Crystals that contain manganese: mean nearest-neighbour distance, net spin moment per atom and density

The mean nearest-neighbour distance, net spin moment per atom and density of 14 crystals that contain manganese were calculated with PBEsol in SIESTA 5.4.2 and are listed below.

```
crystal,structure,mean nearest-neighbour distance (Å),net moment per atom (μB),density (g/cm³)
Sr2Mn2SiGe,Pmm2,2.746,1.258,4.5
LiMnO2,Pmmn,1.940,0.000,4.3
Mn3Ge,Cu3Au type,2.550,1.278,8.4
MnTe,zinc blende,2.726,2.478,4.9
ZrMn2,P6_3/mmc,2.555,0.334,8.1
Mn3Ni2Pt,Pmma,2.506,2.155,10.3
MnFeBi2O6,R3,2.029,0.704,8.9
Mn4HgPb,P-6m2,2.606,0.039,10.8
MnFe2BiO6,R3,1.973,1.200,6.9
MnFe3,P4/mmm,2.409,1.806,8.5
NaLiMn3Te4,Cm,2.746,1.650,4.7
MgMnO3,cubic perovskite,1.991,0.600,4.2
MnRuSn4,I422,2.778,0.486,9.0
MnS2,Pa-3,2.270,0.336,4.9
```

Density: maximum 10.8 g/cm³ (Mn4HgPb), minimum 4.2 g/cm³ (MgMnO3). No clear link between density and mean nearest-neighbour distance is visible here. Similar density, different mean nearest-neighbour distance: MnFeBi2O6 has 8.9 g/cm³ and 2.029 Å, MnRuSn4 has 9.0 g/cm³ and 2.778 Å.